Calculated minimum direct gap, longitudinal speed of sound and elastic constant C44 of crystals of four elements

For this numerical experiment the minimum direct gap, longitudinal speed of sound and elastic constant C44 of 16 crystals of four elements were calculated with PBEsol, using VASP, and the results are collected in the following table.

```
crystal,structure,minimum direct gap (eV),longitudinal speed of sound (km/s),C44 (GPa)
Y2Sc5InN8,P4/mmm,0.15,8.4,137.9
Al2Ga3InN6,P-4m2,1.48,7.5,133.6
Cs2TaNbO6,Fm-3m,1.52,6.8,114.4
MgIn2GeN4,I-4,0.87,6.3,100.2
Y2ScInN4,R3m,1.42,7.2,97.2
YGa2InO6,R3,2.64,6.5,63.2
Sr2ZrPbO6,Fm-3m,2.74,6.1,55.9
Zn2GaCuS4,I-42m,1.30,5.5,50.1
SrGaSiH,P3m1,1.12,5.2,44.2
Al4Sb2AsP,I-42m,0.58,5.4,43.4
Li6PIO5,F-43m,5.28,5.9,38.6
BaGaSnH,P3m1,0.32,3.8,35.2
Li2TiWO6,R3,3.62,5.3,25.0
CsMg4As2P,P4/mmm,1.19,4.2,12.4
Cs2CdPbI6,Fm-3m,1.62,2.5,5.2
BaLi4Se2I2,P4/mmm,1.35,3.1,4.8
```

Of all the crystals listed, Y2Sc5InN8 shows the highest longitudinal speed of sound (8.4 km/s) and Cs2CdPbI6 the lowest (2.5 km/s). Crystals with a higher longitudinal speed of sound tend to have a higher elastic constant C44 as well, although the trend is not strict. Not all crystals follow the trend, as Li6PIO5 and SrGaSiH show. The longitudinal speed of sound is higher for Li6PIO5 (5.9 km/s versus 5.2 km/s), but the elastic constant C44 of Li6PIO5, 38.6 GPa, is lower than that of SrGaSiH, 44.2 GPa. The mean longitudinal speed of sound amounts to 7.3 km/s among the 4 crystals that contain nitrogen and to 5.0 km/s among the remaining ones.